Volume per atom and Poisson's ratio of crystals that contain bismuth

The following table summarizes the volume per atom and Poisson's ratio of 9 crystals that contain bismuth, as calculated with UPET at the PET-OMat-S level.

| crystal | structure | volume per atom (Å³) | Poisson's ratio |
|---|---|---|---|
| BiVO4 | P-4m2 | 11.4 | 0.32 |
| In4BiSbP2 | Pmm2 | 32.1 | 0.30 |
| Sr7CaIn2Bi2 | Fmm2 | 40.4 | 0.29 |
| In4BiSb2P | Pmm2 | 34.7 | 0.29 |
| AlGa2Bi3 | P6_3mc | 33.8 | 0.27 |
| AlFeBi2O6 | R-3 | 12.0 | 0.25 |
| Zr4Co4Bi3Sb | P-43m | 19.8 | 0.24 |
| RbBiO3 | cubic perovskite | 16.3 | 0.19 |
| Ca6BiSbN2 | Fm-3m | 23.5 | 0.16 |

When the Poisson's ratio is compared with the volume per atom, no clear pattern emerges. Among the crystals considered, BiVO4 has the highest Poisson's ratio, at 0.32, while the lowest Poisson's ratio, 0.16, is obtained for Ca6BiSbN2. A mean Poisson's ratio of 0.29 is obtained for the 3 crystals that contain indium, and one of 0.24 for the remaining crystals.